# Computed density of states near the Fermi level and Fermi velocity of selected crystals that contain titanium

We computed the density of states near the Fermi level and Fermi velocity of 13 crystals that contain titanium with LDA in FLEUR. The values are listed below. The geometries entering these calculations come from a prior relaxation with PBEsol. Unlike the other columns, the mean atomic mass does not come from the calculations but simply from the formula.

```
crystal           DOS within 0.2 eV of the Fermi level (states/eV per atom)  mean atomic mass (u)  mean Fermi velocity (×10⁵ m/s)
TiC (rock salt)                                                       0.151                    30                            5.56
Ti2NO (R-3m)                                                          0.404                    31                            5.37
TiMoN2 (P3m1)                                                         0.420                    43                            2.50
Ti2AlCu (P4/mmm)                                                      0.852                    47                            2.78
ZrTiSi2 (Pmmm)                                                        0.512                    49                            4.62
Ti2Zn (I4/mmm)                                                        1.008                    54                            2.73
Ti2NiCu (P4/mmm)                                                      1.405                    54                            2.34
TiCu (R-3m)                                                           1.114                    56                            3.44
TiCoCu2 (Pmmm)                                                        0.667                    58                            3.06
HfTiC2 (P4/mmm)                                                       0.154                    63                            5.21
TiGa3 (I4/mmm)                                                        0.361                    64                            5.49
HfTiAsC (P4/mmm)                                                      0.420                    78                            5.36
TiNbRuMo (F-43m)                                                      0.748                    84                            4.05
```

In most cases, a higher Fermi velocity goes together with a lower density of states near the Fermi level. The trend does not hold for TiCu and TiMoN2. Although TiCu has the higher Fermi velocity of the two (3.44 ×10⁵ m/s against 2.50 ×10⁵ m/s), its density of states near the Fermi level is higher than that of TiMoN2 (1.114 states/eV per atom against 0.420 states/eV per atom). The mean Fermi velocity is 5.38 ×10⁵ m/s for the 3 crystals that contain carbon and 3.64 ×10⁵ m/s for all other entries.